**Calculated distance to the site's neighbours and change in volume per atom for point defects in crystals that contain barium**

For 12 point defects in crystals that contain barium, the distance to the site's neighbours and change in volume per atom given below were calculated with SevenNet-l3i5+D3(BJ) using SevenNet.

```json
[
  {"crystal": "BaSr3F8", "crystal structure": "C2/m", "defect": "16.7% Sc", "mean distance to neighbours (Å)": 2.34, "change in volume (%)": -4.8},
  {"crystal": "Ba2I2O", "crystal structure": "Ibam", "defect": "25% Se", "mean distance to neighbours (Å)": 3.74, "change in volume (%)": -2.5},
  {"crystal": "Ba2ScNbO6", "crystal structure": "Fm-3m", "defect": "Ti-doped, cell of 40 atoms", "mean distance to neighbours (Å)": 2.01, "change in volume (%)": -0.9},
  {"crystal": "Ba2MgP2", "crystal structure": "Ibam", "defect": "S-doped, cell of 30 atoms", "mean distance to neighbours (Å)": 2.62, "change in volume (%)": -0.2},
  {"crystal": "Ba3BiN", "crystal structure": "P6_3/mmc", "defect": "16.7% Al", "mean distance to neighbours (Å)": 3.96, "change in volume (%)": 0.5},
  {"crystal": "Ba2ZrHfO6", "crystal structure": "P4/mmm", "defect": "N-doped, cell of 30 atoms", "mean distance to neighbours (Å)": 2.11, "change in volume (%)": 0.6},
  {"crystal": "Ba2SrHf3O9", "crystal structure": "Cmmm", "defect": "N-doped, cell of 30 atoms", "mean distance to neighbours (Å)": 2.09, "change in volume (%)": 0.7},
  {"crystal": "BaZnAsF", "crystal structure": "P4/nmm", "defect": "12.5% O", "mean distance to neighbours (Å)": 2.53, "change in volume (%)": 0.7},
  {"crystal": "BaAl2Si2O8", "crystal structure": "P-3", "defect": "Sn-doped, cell of 39 atoms", "mean distance to neighbours (Å)": 1.94, "change in volume (%)": 2.9},
  {"crystal": "BaCrO2", "crystal structure": "P4/mmm", "defect": "Bi-doped, cell of 32 atoms", "mean distance to neighbours (Å)": 2.28, "change in volume (%)": 3.0},
  {"crystal": "BaSr2Hf3O9", "crystal structure": "P4/mmm", "defect": "P-doped, cell of 30 atoms", "mean distance to neighbours (Å)": 2.43, "change in volume (%)": 4.4},
  {"crystal": "BaLi2MgAsPO8", "crystal structure": "P3", "defect": "25% Hg", "mean distance to neighbours (Å)": 2.54, "change in volume (%)": 5.5}
]
```

Knowing the distance to the site's neighbours of a crystal in this table says little about its change in volume per atom. Averaged over the 8 crystals that contain oxygen, the change in volume per atom is 1.7 %. For the remaining crystals the mean is -0.9 %.